This table holds the calculated densities of states near the Fermi level of 10 crystals of four elements. The calculations were done in VASP at the rev-vdW-DF2 level. For the geometry, we used structures that had already been relaxed with r2SCAN. Keep in mind that the mean atomic mass comes from the chemical formula, not from the calculations.

| crystal | structure | DOS within 0.2 eV of the Fermi level (states/eV per atom) | mean atomic mass (u) |
|---|---|---|---|
| In2B3As2P3 | R3m | 0.28 | 50 |
| Al4CoNiRu2 | I4/mmm | 0.50 | 53 |
| Ga3BAs3N | Cm | 0.09 | 57 |
| Zr2HfTiN4 | C2/m | 0.38 | 58 |
| ZrAlInC | P-6m2 | 0.54 | 61 |
| Zr2TiWSi4 | Pm | 0.55 | 66 |
| V3WSi2Ge2 | Pm | 0.64 | 67 |
| BaZn2AsP | P4mm | 0.06 | 75 |
| AlInAu2O4 | R-3m | 0.09 | 75 |
| BaSn2AsP | P4mm | 0.51 | 96 |

The density of states near the Fermi level does not follow the mean atomic mass in any clear way in this set. The 4 crystals that contain arsenic have a mean density of states near the Fermi level of 0.24 states/eV per atom, while the others average 0.45 states/eV per atom.

The density of states near the Fermi level is highest for V3WSi2Ge2 (0.64 states/eV per atom) and lowest for BaZn2AsP (0.06 states/eV per atom). Compare Ga3BAs3N and Zr2HfTiN4: with a mean atomic mass of 57 u and 58 u, they are very close, yet the density of states near the Fermi level is 0.09 states/eV per atom for one and 0.38 states/eV per atom for the other.